## Calculated mean nearest-neighbour distance and formation energy for crystals that contain carbon

This table reports the mean nearest-neighbour distance and formation energy of 11 crystals that contain carbon, calculated with PBEsol+SOC using VASP 6.6.1.

| crystal | structure | mean nearest-neighbour distance (Å) | formation energy (eV/atom) |
|---|---|---|---|
| Cu2C | antifluorite | 2.1263 | 0.8726 |
| NbAlC2 | P-6m2 | 2.1777 | 0.1298 |
| NbWC2 | P-6m2 | 2.2063 | −0.1714 |
| TaNbC2 | P-6m2 | 2.2586 | −0.1856 |
| Ti3InC | Pm-3m | 2.2737 | −0.6269 |
| HfNbC2 | P-6m2 | 2.2905 | −0.1731 |
| Mg2C | antifluorite | 2.3486 | 0.2336 |
| Mg3InC | Pm-3m | 2.4112 | 0.1245 |
| Sc3InC | Pm-3m | 2.4393 | −0.7275 |
| Ca2C | antifluorite | 2.6885 | 0.2933 |
| Sn2C | antifluorite | 2.7087 | 1.3160 |

No clear relation between the formation energy and the mean nearest-neighbour distance is apparent in this table. Splitting the table into the 3 crystals that contain indium and the rest gives mean values of formation energy of −0.4100 eV/atom and 0.2894 eV/atom, respectively. At the upper end of the range of formation energy lies Sn2C with 1.3160 eV/atom, and at the lower end Sc3InC with −0.7275 eV/atom.